Crystals of space group P4_2/mnm: density, longitudinal speed of sound and transverse speed of sound

Using SevenNet 0.13.0 with SevenNet-l3i5, the density, longitudinal speed of sound and transverse speed of sound were calculated for 7 crystals of space group P4_2/mnm, and the results are collected below. Mean atomic mass is included as a quantity fixed by the formula, independent of the calculations.

```json
[
  {"crystal": "CuBi2O6", "mean atomic mass (u)": 64.2, "density (g/cm³)": 7.9, "longitudinal speed of sound (km/s)": 4.51, "transverse speed of sound (km/s)": 1.96},
  {"crystal": "CoF2", "mean atomic mass (u)": 32.3, "density (g/cm³)": 4.4, "longitudinal speed of sound (km/s)": 5.38, "transverse speed of sound (km/s)": 2.41},
  {"crystal": "MnF2", "mean atomic mass (u)": 31.0, "density (g/cm³)": 3.7, "longitudinal speed of sound (km/s)": 5.46, "transverse speed of sound (km/s)": 2.59},
  {"crystal": "LuCo4P2", "mean atomic mass (u)": 67.5, "density (g/cm³)": 9.1, "longitudinal speed of sound (km/s)": 5.62, "transverse speed of sound (km/s)": 2.78},
  {"crystal": "Ta2CdO6", "mean atomic mass (u)": 63.4, "density (g/cm³)": 8.2, "longitudinal speed of sound (km/s)": 5.81, "transverse speed of sound (km/s)": 2.92},
  {"crystal": "NiF2", "mean atomic mass (u)": 32.2, "density (g/cm³)": 4.7, "longitudinal speed of sound (km/s)": 6.07, "transverse speed of sound (km/s)": 2.93},
  {"crystal": "MgSb2O6", "mean atomic mass (u)": 40.4, "density (g/cm³)": 5.8, "longitudinal speed of sound (km/s)": 7.03, "transverse speed of sound (km/s)": 4.01}
]
```

The highest longitudinal speed of sound in the table belongs to MgSb2O6 (7.03 km/s). The lowest belongs to CuBi2O6 (4.51 km/s). Every crystal holds the same position whether the table is ordered by longitudinal speed of sound or by transverse speed of sound.